Crystals that contain germanium: volume per atom and minimum direct gap

Volume per atom and minimum direct gap of 13 crystals that contain germanium, from AM05 calculations in VASP 6.6.1. The mean atomic mass is not calculated but taken from the formula.

```
crystal      structure  volume per atom (Å³)  minimum direct gap (eV)  mean atomic mass (u)
TiGeO3            P4mm                 12.61                      2.6                    34
GeSnO4           I-4m2                 12.30                      1.8                    43
ZnGeP2           I-42d                 19.88                      1.3                    50
Ge3TeSeS          P3m1                 22.50                      0.4                    76
SiGe              P3m1                 21.53                      0.8                    50
ZrHf2GeO8         Pmm2                 10.75                      1.2                    54
SiGe7             Pmm2                 22.76                      0.3                    67
Zr4PdPt3Ge4      P-43m                 19.06                      1.0                   112
GeC3O8              C2                  8.98                      3.9                    20
SiGe                Cm                 21.52                      1.0                    50
Ga2SiGeO7           Cm                 11.10                      2.8                    32
ZrGeSn2O8         Pmm2                 11.00                      0.9                    44
CaGeN2            R-3m                 17.64                      1.7                    35
```

Minimum direct gap is largest for GeC3O8 (3.9 eV) and smallest for SiGe7 (0.3 eV). Crystals with a higher mean atomic mass mostly have a smaller minimum direct gap.

For ZrHf2GeO8 the mean atomic mass is higher than for ZrGeSn2O8 (54 u, 44 u), but the minimum direct gap is larger (1.2 eV, 0.9 eV). 6 crystals contain oxygen. Their mean minimum direct gap is 2.2 eV, that of the others 0.9 eV. Not all crystals listed here are necessarily possible to make. Some exist only on paper, and calculations like these do not settle the question.